# Calculated maximum shift of a host atom and outward shift of the neighbours of point defects in crystals that contain phosphorus

We calculate the maximum shift of a host atom and outward shift of the neighbours of 11 point defects in crystals that contain phosphorus with PBEsol, using VASP, and collect the results in the table below.

```
crystal,crystal structure,defect,max. shift of a host atom (Å),mean outward shift of neighbours (Å)
Al2AsP,R3m,"Al vacancy (next to 3 As and 1 P), +1% biaxial strain in the (0001) plane, cell of 63 atoms",0.2,-0.19
Ga2SbP,R3m,"Ga vacancy (next to 1 P and 3 Sb), cell of 31 atoms",0.4,-0.37
Ga3In2Sb2P3,R3m,"P vacancy (next to 4 Ga), cell of 29 atoms",2.1,-0.52
In2SbP,P-4m2,"In-on-Sb antisite, cell of 32 atoms",0.2,-0.02
Al6Sb3As2P,P31m,"P-on-Al antisite (next to 1 As and 3 Sb), cell of 36 atoms",0.1,0.03
In5Sb2P3,Cm,"In vacancy (site 4 of 5), cell of 29 atoms",1.4,-0.48
GaAlP2,Cm,"P vacancy (site 2 of 4), cell of 31 atoms",0.3,-0.24
AlInSbP,P3m1,"Al vacancy, cell of 35 atoms",0.4,-0.38
In2AsP,Cm,"In vacancy (site 3 of 6), cell of 23 atoms",0.4,-0.29
In3Sb2P,Imm2,"P-on-Sb antisite, cell of 30 atoms",0.2,-0.20
In4SbP3,Amm2,"In vacancy (next to 3 P and 1 Sb), cell of 31 atoms",2.3,-0.64
```

The In vacancy in In4SbP3 has the largest maximum shift of a host atom in the table (2.3 Å), and the P-on-Al antisite in Al6Sb3As2P has the smallest maximum shift of a host atom (0.1 Å). The maximum shift of a host atom and the outward shift of the neighbours tend to run in opposite directions: where the maximum shift of a host atom is larger, the outward shift of the neighbours is usually smaller. Grouping the 7 crystals that contain indium gives a mean maximum shift of a host atom of 1.0 Å. Outside this group the mean is 0.2 Å.